The table lists band gap and maximum atomic spin moment for 9 crystals that contain sulfur, calculated with r2SCAN in VASP 6.6.1. Geometries come from a prior relaxation with LDA. The mean atomic mass column comes from the formula alone.

| crystal | band gap (eV) | mean atomic mass (u) | max. spin moment of an atom (μB) |
|---|---|---|---|
| Ce2SnS5 (Pbam) | 0.0 | 69.91 | 0.8 |
| TaVS5 (Pmm2) | 0.0 | 56.03 | 1.1 |
| HfTaV2S8 (P2/m) | 0.0 | 59.82 | 1.4 |
| SrMnSO2 (P4/mmm) | 0.0 | 41.32 | 2.7 |
| NaErS2 (R-3m) | 1.4 | 63.59 | 2.9 |
| LiCrS2 (P-3m1) | 1.3 | 30.76 | 2.9 |
| Cs2GaFeS4 (C2) | 1.6 | 64.95 | 3.6 |
| MnCd4S5 (R3m) | 0.9 | 66.49 | 4.4 |
| NaGdS2 (R-3m) | 2.2 | 61.09 | 6.8 |

In most cases a crystal with a larger maximum atomic spin moment also has a larger band gap. The trend does not hold for MnCd4S5 and NaErS2. MnCd4S5 has the larger maximum atomic spin moment, 4.4 μB against 2.9 μB, but its band gap is smaller, 0.9 eV against 1.4 eV.